Results for films with (010) faces: mean nearest-neighbour distance and surface energy

This memo collects calculated mean nearest-neighbour distance and surface energy for 17 films with (010) faces. The calculations were run with PBEsol in Quantum ESPRESSO 7.5.

| crystal | crystal structure | film | mean nearest-neighbour distance (Å) | surface energy (J/m²) |
|---|---|---|---|---|
| CaCdS2O8(010) | Amm2 | 3.5 Å | 1.629 | 0.3 |
| GaBSO2(010) | Ima2 | 18.0 Å | 1.660 | 0.5 |
| TiO2(010) | Pbcn | 5.5 Å | 1.828 | 1.0 |
| GaAlN2(010) | Pmc2_1 | 5.4 Å | 1.834 | 1.7 |
| GeSnO4(010) | Cmmm | 9.8 Å | 1.934 | 1.2 |
| V2C(010) | Pbcn | 11.4 Å | 1.965 | 3.7 |
| AgBiO2(010) | C2/m | 3.5 Å | 2.027 | 0.3 |
| Ti2NbCN2(010) | Imm2 | 4.3 Å | 2.064 | 1.7 |
| AlGaBP3(010) | Imm2 | 3.6 Å | 2.101 | 0.7 |
| SrCa3O4(010) | C2/m | 8.6 Å | 2.296 | 1.5 |
| NiPdGe2(010) | P2_1/m | 7.0 Å | 2.347 | 1.5 |
| Zn2Cd3S5(010) | Cm | 5.9 Å | 2.358 | 0.5 |
| CoNiRu(010) | Imm2 | 5.3 Å | 2.438 | 3.2 |
| Ta2AsP(010) | Imm2 | 6.8 Å | 2.503 | 2.7 |
| TaWSi4(010) | Cmmm | 15.9 Å | 2.575 | 2.5 |
| In2Au3Sb(010) | C2/m | 5.2 Å | 2.827 | 0.4 |
| Rb2S(010) | Pnma | 10.1 Å | 3.157 | 0.2 |

- The surface energy ranges from 0.2 J/m² for Rb2S(010) to 3.7 J/m² for V2C(010).
- In this table, the surface energy and the mean nearest-neighbour distance show no clear relation to each other.
- Splitting the table by whether the crystals contain sulfur gives 4 crystals with a mean surface energy of 0.4 J/m², and a mean of 1.7 J/m² for the rest.